The density and lattice parameter a of 14 crystals of the Cu3Au type were calculated with r2SCAN in VASP, and the results are collected in the following table. The mean atomic mass is fixed by the formula, so it is not among the calculated results.

\begin{tabular}{lrrr}
\hline
crystal & density (g/cm³) & mean atomic mass (u) & a (Å) \\
\hline
Li3Os & 6.8 & 53 & 3.72 \\
Sc3F & 2.9 & 38 & 4.45 \\
BiTe3 & 8.3 & 148 & 4.91 \\
RbIn3 & 5.5 & 107 & 5.06 \\
LuPt3 & 18.9 & 190 & 4.06 \\
Nb3Sn & 8.8 & 99 & 4.22 \\
Zr3O & 6.6 & 72 & 4.18 \\
PtAs3 & 9.9 & 105 & 4.13 \\
HfTe3 & 8.9 & 140 & 4.72 \\
InAg3 & 9.9 & 110 & 4.19 \\
Cr3Be & 6.5 & 41 & 3.49 \\
Si3B & 3.4 & 24 & 3.61 \\
Pd3Os & 14.4 & 127 & 3.89 \\
Ta3Br & 13.9 & 156 & 4.20 \\
\hline
\end{tabular}

The density ranges from 2.9 g/cm³ for Sc3F up to 18.9 g/cm³ for LuPt3. Broadly speaking, the crystals with a higher density are also those with a higher mean atomic mass, though the link is a tendency rather than a rule. One exception is PtAs3 compared with BiTe3. Its density of 9.9 g/cm³ exceeds the 8.3 g/cm³ of BiTe3, while its mean atomic mass of 105 u is lower than the 148 u of BiTe3. One might expect BiTe3, with its heavier atoms, to be the denser crystal. Its atoms, however, occupy more space, with a volume per atom of 29.5 Å³ compared with 17.6 Å³ for PtAs3. Density is the mean atomic mass divided by the volume per atom, and here the larger volume wins, so BiTe3 is the less dense.